The band gaps of 12 crystals that contain molybdenum were calculated with PW91 in FLEUR MaX-R8.1 and are gathered in the table that follows. All structures were first relaxed with PBE+D3(BJ), and the properties were then calculated on those geometries. No calculation lies behind the mean atomic mass, which is determined by the composition given in the formula.

| crystal | structure | band gap (eV) | mean atomic mass (u) |
|---|---|---|---|
| MoSeS | P-3m1 | 0.555 | 69.0 |
| TaMoS4 | Pm | 0.000 | 67.5 |
| NbMoSeS3 | P3m1 | 0.000 | 60.7 |
| WMoSeS3 | P3m1 | 0.741 | 75.8 |
| TaMoSeS3 | P3m1 | 0.000 | 75.3 |
| MoSeS | P-6m2 | 0.654 | 69.0 |
| MoS2 | P6_3/mmc | 0.758 | 53.4 |
| NbWMoS6 | P1 | 0.000 | 62.8 |
| Mo2SeS3 | P3m1 | 0.682 | 61.2 |
| MoSeS | R3m | 0.662 | 69.0 |
| MoSe2 | P6_3/mmc | 0.723 | 84.6 |
| ReMoSeS3 | P3m1 | 0.000 | 76.2 |

Although WMoSeS3 and TaMoSeS3 are almost equal in mean atomic mass (75.8 u and 75.3 u), they differ markedly in band gap (0.741 eV and 0.000 eV). Across these crystals, knowing the mean atomic mass says little about the band gap.